I've put the product of resistivity and mean free path and lattice parameter b of 6 crystals of space group Pmmn into the table below. The figures come from PBE calculations run in VASP.

<table>
<tr><th>crystal</th><th>resistivity × mean free path (×10⁻¹⁶ Ω m²)</th><th>b (Å)</th></tr>
<tr><td>RuB2</td><td>19.153</td><td>4.6534</td></tr>
<tr><td>AgPd</td><td>12.324</td><td>4.0515</td></tr>
<tr><td>Al2Ru</td><td>11.093</td><td>5.8206</td></tr>
<tr><td>RuC2</td><td>8.454</td><td>4.2726</td></tr>
<tr><td>NiIr</td><td>6.479</td><td>3.7131</td></tr>
<tr><td>PdRh</td><td>5.618</td><td>3.8541</td></tr>
</table>

Of all the crystals here, RuB2 has the largest product of resistivity and mean free path (19.153 ×10⁻¹⁶ Ω m²) and PdRh the smallest (5.618 ×10⁻¹⁶ Ω m²). Broadly, the larger the lattice parameter b, the larger the product of resistivity and mean free path, though the rule is not strict. Al2Ru has a larger lattice parameter b than RuB2 (5.8206 Å against 4.6534 Å), but its product of resistivity and mean free path, 11.093 ×10⁻¹⁶ Ω m², is smaller than that of RuB2, 19.153 ×10⁻¹⁶ Ω m². Averaged over the 3 crystals that contain ruthenium, the product of resistivity and mean free path is 12.900 ×10⁻¹⁶ Ω m². For the others it is 8.140 ×10⁻¹⁶ Ω m².